**Distance to the site's neighbours and change in volume per atom across point defects in crystals that contain tantalum**

The table below holds calculated values of distance to the site's neighbours and change in volume per atom for 14 point defects in crystals that contain tantalum. All of them come from PBEsol runs in VASP 6.6.1.

| crystal | crystal structure | defect | mean distance to neighbours (Å) | change in volume (%) |
|---|---|---|---|---|
| TiTaAlC | P-3m1 | Si-doped, cell of 32 atoms | 2.9248 | -0.85 |
| Ta | bcc | V-doped, cell of 32 atoms | 2.7862 | -0.74 |
| TaNb3C4 | Pm-3m | W-doped, cell of 32 atoms | 2.2098 | -0.48 |
| TaNbP2 | Cm | S-doped, cell of 24 atoms | 2.5116 | -0.35 |
| TaW3C4 | Pmm2 | O-doped, cell of 32 atoms | 2.2354 | -0.18 |
| ZrHfTaN3 | P3m1 | 8.33% O | 2.3209 | 0.16 |
| TaNb3N4 | P-6m2 | 6.25% O | 2.2248 | 0.24 |
| TaNbV2O10 | P4 | 5% N | 1.7486 | 0.39 |
| Hf2TaNbC4 | P2/m | 6.25% B | 2.2862 | 0.58 |
| Ti2TaSi3C6 | P3m1 | Sc-doped, cell of 36 atoms | 2.1504 | 1.13 |
| Ti4TaAl2C3 | R3m | Cl-doped, cell of 40 atoms | 2.2715 | 1.16 |
| TaMo | Cmmm | 25% Nb | 2.7867 | 1.74 |
| TaWCN | Pmm2 | P-doped, cell of 32 atoms | 2.3222 | 2.52 |
| TaV2 | I4_1/amd | 25% Hf, −1.5% biaxial strain in the (001) plane | 2.5659 | 5.99 |

Of all entries, Si-doped TiTaAlC reaches the largest distance to the site's neighbours (2.9248 Å), while TaNbV2O10 with 5% N stays at the smallest (1.7486 Å). Sorting by the change in volume per atom leaves the distance to the site's neighbours without any clear pattern. Crystals that contain niobium (5 of them) reach a mean distance to the site's neighbours of 2.1962 Å, against 2.4849 Å for the rest.